The table lists the minimum direct gaps of 8 crystals that contain boron, as calculated with LDA in SIESTA 5.4.2. Prior to these calculations, the structures had been relaxed with r2SCAN+rVV10. Unlike the other values, the mean atomic mass is obtained from the formula alone.

| crystal | mean atomic mass (u) | minimum direct gap (eV) |
|---|---|---|
| BN (P-6m2) | 12.41 | 4.3 |
| B2O3 (R-3c) | 13.92 | 4.7 |
| Al3B4N7 (Cm) | 15.87 | 3.3 |
| AlBN2 (Aem2) | 16.45 | 3.2 |
| AlBN2 (Pmma) | 16.45 | 2.8 |
| AlBN2 (P-3m1) | 16.45 | 2.0 |
| B6AsN5 (R32) | 17.48 | 1.6 |
| GaBN2 (Pmma) | 27.14 | 2.5 |

The minimum direct gap ranges from 1.6 eV for B6AsN5 to 4.7 eV for B2O3. Where the mean atomic mass is higher, the minimum direct gap is usually smaller. An exception is B2O3: its mean atomic mass is higher than that of BN (13.92 u against 12.41 u), yet its minimum direct gap is larger (4.7 eV against 4.3 eV).